Here we list mean nearest-neighbour distance, net spin moment per atom and density for 18 crystals that contain manganese. The calculations used LDA and were run in VASP. The column for mean atomic mass is taken from the formula. No calculation was needed for it.

| crystal | mean nearest-neighbour distance (Å) | net moment per atom (μB) | mean atomic mass (u) | density (g/cm³) |
|---|---|---|---|---|
| MnAgPtPb (F-43m) | 2.81 | 1.018 | 141.27 | 13.682 |
| MnFeNi4Pt2 (Pmmm) | 2.53 | 1.115 | 91.96 | 13.061 |
| TaMnAlRu (F-43m) | 2.60 | 0.193 | 90.98 | 11.215 |
| MnAg (CsCl type) | 2.69 | 1.926 | 81.40 | 9.052 |
| Cs2MnS2 (Ibam) | 2.80 | 1.000 | 76.98 | 4.255 |
| Mn2Al2GePb (P4mm) | 2.52 | 0.506 | 73.94 | 7.818 |
| Mn3Pd3Si2Ge (P-6) | 2.44 | 1.005 | 68.10 | 8.422 |
| ZrMn2 (P6_3/mmc) | 2.53 | 0.000 | 67.03 | 8.313 |
| MnSe (Cmc2_1) | 2.40 | 0.000 | 66.95 | 5.164 |
| Mn2As (P4/nmm) | 2.34 | 0.000 | 61.60 | 8.405 |
| MnFe3CoNi (P4mm) | 2.40 | 0.551 | 56.68 | 9.511 |
| Mn2Fe4CoNi (R3m) | 2.33 | 1.355 | 56.36 | 9.097 |
| MnPd3B2C2 (P-6m2) | 1.92 | 0.185 | 52.48 | 8.779 |
| Mn6ZnGeC2 (P4/mmm) | 2.01 | 0.702 | 49.17 | 7.896 |
| Mn2CrGaN (P4/mmm) | 2.00 | 0.370 | 49.12 | 7.963 |
| MnAlFe2 (Heusler) | 2.39 | 0.306 | 48.40 | 7.552 |
| MnSnO4 (Cmmm) | 1.90 | 0.500 | 39.61 | 6.317 |
| Mn2P2O7 (P2_1/c) | 1.63 | 0.909 | 25.80 | 3.937 |

Among these crystals, the mean nearest-neighbour distance of MnAgPtPb is largest, at 2.81 Å. The mean nearest-neighbour distance of Mn2P2O7 is smallest, at 1.63 Å. Sorting by mean nearest-neighbour distance roughly sorts by mean atomic mass too. Crystals with a larger mean nearest-neighbour distance mostly have a higher mean atomic mass. The trend does not hold for Cs2MnS2 and MnFeNi4Pt2. Mean nearest-neighbour distance: 2.80 Å for Cs2MnS2, 2.53 Å for MnFeNi4Pt2. Mean atomic mass: 76.98 u for Cs2MnS2, 91.96 u for MnFeNi4Pt2. So Cs2MnS2 has the larger mean nearest-neighbour distance, but its mean atomic mass is lower. A similar mean nearest-neighbour distance does not mean a similar mean atomic mass. MnAgPtPb and Cs2MnS2 have 2.81 Å and 2.80 Å, but 141.27 u and 76.98 u.